The density of states near the Fermi level, distance to the site's neighbours and change in volume per atom shown for these 8 point defects in crystals that contain platinum come from HSE06 calculations run in the unnamed code.

```
crystal	crystal structure	defect	DOS within 0.4 eV of the Fermi level (states/eV per atom)	mean distance to neighbours (Å)	change in volume (%)
In2Pt	antifluorite	3.85% Ga	0.3	2.6572	-0.8
InPt7	Fm-3m	Pb-doped, cell of 32 atoms	0.8	2.8424	0.7
PtSi	Pnma	12.5% Pb	0.2	2.8079	5.8
MnPt3	Cu3Au type	Sb-doped, cell of 32 atoms	0.4	2.8097	1.2
AgPt3	Cu3Au type	Ir-doped, cell of 32 atoms	0.6	2.7745	-0.2
AlPt	P2_13	Sn-doped, cell of 32 atoms	0.2	2.8239	2.6
Pt2Sn3	P6_3/mmc	4.17% Al	0.3	2.9676	-0.9
VPt3	I4/mmm	6.67% Au	0.6	2.7945	1.0
```

Of the crystals listed, Pt2Sn3 with 4.17% Al has the largest distance to the site's neighbours, at 2.9676 Å, and In2Pt with 3.85% Ga the smallest, at 2.6572 Å. The distance to the site's neighbours does not follow the density of states near the Fermi level in any clear way here.